## Calculated gap between filled and empty levels and maximum atomic spin moment for point defects in crystals that contain lithium

Below are calculated values of the gap between filled and empty levels and maximum atomic spin moment for 12 point defects in crystals that contain lithium. The method throughout was HSE06@PBE, run in GPAW 26.7.0. These runs used structures relaxed previously with PBEsol.

| crystal | crystal structure | defect | gap between filled and empty levels (eV) | max. spin moment of an atom (μB) |
|---|---|---|---|---|
| NaLiNb2O6 | R3 | W-doped, cell of 40 atoms | 1.35 | 0.51 |
| LiF | wurtzite | O-doped, cell of 36 atoms | 3.76 | 0.50 |
| Li2NbAgS4 | P-42m | 6.25% Br | 1.29 | 0.42 |
| Li2H2SeO5 | P2_1 | 10% N | 2.88 | 0.29 |
| Li3AsO4 | Pmn2_1 | N-doped, cell of 32 atoms | 2.58 | 0.29 |
| LiGaSe2 | Pna2_1 | Sb-doped, cell of 32 atoms | 1.28 | 0.28 |
| Li4ZrO4 | Cmcm | 12.5% N | 2.23 | 0.27 |
| LiNbO3 | R-3 | Nb interstitial, cell of 41 atoms | 0.69 | 0.22 |
| NaLiAsPN4 | I-4 | O-doped, cell of 32 atoms | 1.50 | 0.21 |
| CsRbLiInCl6 | F-43m | Ge-doped, cell of 40 atoms | 0.80 | 0.20 |
| Li3PSe2S2 | C2 | Li vacancy (site 1 of 2), cell of 31 atoms | 1.04 | 0.17 |
| SrLi4Se2I2 | P4/mmm | I vacancy (4-fold site), cell of 35 atoms | 0.67 | 0.02 |

Gap between filled and empty levels and maximum atomic spin moment broadly go together here: a larger gap between filled and empty levels usually comes with a larger maximum atomic spin moment. Li2H2SeO5 with 10% N goes against this: its gap between filled and empty levels is larger than that of W-doped NaLiNb2O6 (2.88 eV against 1.35 eV), yet its maximum atomic spin moment is smaller (0.29 μB against 0.51 μB). Of the crystals listed, 4 contain selenium. Their mean maximum atomic spin moment is 0.19 μB, whilst the others come to 0.33 μB.